Crystals of space group Pm-3m, calculated bulk moduli

For 9 crystals of space group Pm-3m, the bulk moduli were calculated at the PBEsol level in the unnamed code. The results are tabulated below. The mean atomic mass was not a result of the calculations. It followed from the chemical formula.

| crystal | bulk modulus (GPa) | mean atomic mass (u) |
|---|---|---|
| YAl3 | 82 | 42.46 |
| Ti3InC | 160 | 54.09 |
| Pd3In | 173 | 108.52 |
| RhIn | 175 | 108.86 |
| TaCo | 197 | 119.94 |
| IrGa | 244 | 130.97 |
| Au3Ag | 161 | 174.69 |
| ErPt3 | 197 | 188.12 |
| HfPt3 | 258 | 190.93 |

As a rule, where the bulk modulus was higher, the mean atomic mass was higher too. The trend did not hold for RhIn compared with Au3Ag. Although RhIn had the higher bulk modulus (175 GPa versus 161 GPa), its mean atomic mass (108.86 u) was lower than that of Au3Ag (174.69 u). The bulk modulus was highest for HfPt3 (258 GPa) and lowest for YAl3 (82 GPa).